Listed here are 10 elemental crystals together with their volume per atom and density, which were obtained from PBE calculations in the unnamed plane-wave code.

```json
[
  {"crystal": "Cu (P6_3/mmc)", "volume per atom (Å³)": 12.0, "density (g/cm³)": 8.82},
  {"crystal": "Na (C2/m)", "volume per atom (Å³)": 36.9, "density (g/cm³)": 1.03},
  {"crystal": "Pd (Fmmm)", "volume per atom (Å³)": 16.1, "density (g/cm³)": 11.01},
  {"crystal": "K (I4_1/amd)", "volume per atom (Å³)": 76.5, "density (g/cm³)": 0.85},
  {"crystal": "Sb (P-3m1)", "volume per atom (Å³)": 38.0, "density (g/cm³)": 5.32},
  {"crystal": "P (P-4n2)", "volume per atom (Å³)": 21.0, "density (g/cm³)": 2.45},
  {"crystal": "Rh (P6_3/mmc)", "volume per atom (Å³)": 14.1, "density (g/cm³)": 12.15},
  {"crystal": "Mo (Fmmm)", "volume per atom (Å³)": 16.5, "density (g/cm³)": 9.66},
  {"crystal": "Si (P-4c2)", "volume per atom (Å³)": 18.6, "density (g/cm³)": 2.51},
  {"crystal": "V (P-3m1)", "volume per atom (Å³)": 13.8, "density (g/cm³)": 6.11}
]
```

There is a general tendency for the density to be lower where the volume per atom is larger. One deviation concerns Pd and Cu, where the volume per atom is larger for Pd (16.1 Å³, compared with 12.0 Å³ for Cu) but the density of Pd (11.01 g/cm³) is higher than that of Cu (8.82 g/cm³).

Although Pd has the larger volume per atom, it is the denser of the two, because its atoms are heavier on average (106 u against 64 u for Cu). Density is the mean atomic mass divided by the volume per atom, and here the difference in mass outweighs the difference in volume. At the upper end of the range of volume per atom lies K with 76.5 Å³, and at the lower end Cu with 12.0 Å³.